### Mean nearest-neighbour distance and band gap of films that contain indium

We look at the mean nearest-neighbour distance and band gap of 10 films that contain indium. The numbers are calculated, not measured. The method is PBEsol, and the program is VASP 6.6.1.

```json
[
  {"crystal": "Ga2InSb2P(010)", "crystal structure": "Imm2", "film": "4.3 Å", "mean nearest-neighbour distance (Å)": 2.520, "band gap (eV)": 0.216},
  {"crystal": "Ba3Li8In4(100)", "crystal structure": "–", "film": "7 Å, Li at the surface", "mean nearest-neighbour distance (Å)": 2.956, "band gap (eV)": 0.000},
  {"crystal": "InP(110)", "crystal structure": "zinc blende", "film": "14.5 Å", "mean nearest-neighbour distance (Å)": 2.529, "band gap (eV)": 1.003},
  {"crystal": "InNi2Bi(100)", "crystal structure": "Pmn2_1", "film": "6.0 Å", "mean nearest-neighbour distance (Å)": 2.549, "band gap (eV)": 0.000},
  {"crystal": "In3Sb2As(10-10)", "crystal structure": "P-3m1", "film": "7.1 Å", "mean nearest-neighbour distance (Å)": 2.812, "band gap (eV)": 0.000},
  {"crystal": "GaInP2(110)", "crystal structure": "I-42d", "film": "8.0 Å", "mean nearest-neighbour distance (Å)": 2.382, "band gap (eV)": 1.226},
  {"crystal": "InRh(110)", "crystal structure": "CsCl type", "film": "11.3 Å", "mean nearest-neighbour distance (Å)": 2.716, "band gap (eV)": 0.000},
  {"crystal": "Sc5Ga6In9(111)", "crystal structure": "–", "film": "13 Å, Ga at the surface", "mean nearest-neighbour distance (Å)": 3.022, "band gap (eV)": 0.000},
  {"crystal": "Ga3In2As5(010)", "crystal structure": "Cm", "film": "8.2 Å", "mean nearest-neighbour distance (Å)": 2.477, "band gap (eV)": 0.967},
  {"crystal": "AlIn2P3(010)", "crystal structure": "Cc", "film": "7.0 Å", "mean nearest-neighbour distance (Å)": 2.401, "band gap (eV)": 1.491}
]
```

The mean nearest-neighbour distance and the band gap tend to move in opposite directions. A larger mean nearest-neighbour distance mostly comes with a smaller band gap. InP(110) and Ga2InSb2P(010) do not fit the tendency. InP(110) has a larger mean nearest-neighbour distance (2.529 Å, against 2.520 Å for Ga2InSb2P(010)). Its band gap is larger all the same (1.003 eV, against 0.216 eV).

InP(110) and InNi2Bi(100) have nearly the same mean nearest-neighbour distance: 2.529 Å and 2.549 Å. Their band gap differs clearly: 1.003 eV against 0.000 eV. The 4 crystals that contain phosphorus have a mean band gap of 0.984 eV. The others have a mean of 0.161 eV.